For 11 crystals of space group Cc, we calculated the band gaps with PBE0@PBE in GPAW 26.7.0, and the results are collected below. The geometries used here come from an earlier relaxation with r2SCAN. No calculation is needed for the mean atomic mass, which is fixed by the chemical formula.

```
crystal    mean atomic mass (u)  band gap (eV)
HfSnO4                    60.20          6.351
Mg2SiGeO6                 24.53          6.120
AlInS3                    47.60          3.464
AlAgSeS                   61.47          3.381
Al3GaP4                   34.32          2.917
MgCd2TeS2                 73.47          2.780
AgHgAsS3                  79.93          2.754
GaAl3As4                  56.29          2.706
Ga3As2P                   65.00          2.374
AgHgAsTe3                127.70          2.018
Al3GaSb4                  79.71          1.971
```

There is a general tendency here: where the mean atomic mass is higher, the band gap is usually smaller. One exception is HfSnO4 against Al3GaP4: HfSnO4 has the higher mean atomic mass (60.20 u against 34.32 u), yet its band gap is larger, at 6.351 eV compared with 2.917 eV. Another counter-example: although AlAgSeS has a higher mean atomic mass than GaAl3As4 (61.47 u and 56.29 u respectively), its band gap is larger, at 3.381 eV compared with 2.706 eV. The 4 crystals that contain arsenic have a mean band gap of 2.463 eV, compared with 3.855 eV for the rest. HfSnO4 has the largest band gap in the table, at 6.351 eV, while Al3GaSb4 has the smallest band gap, at 1.971 eV.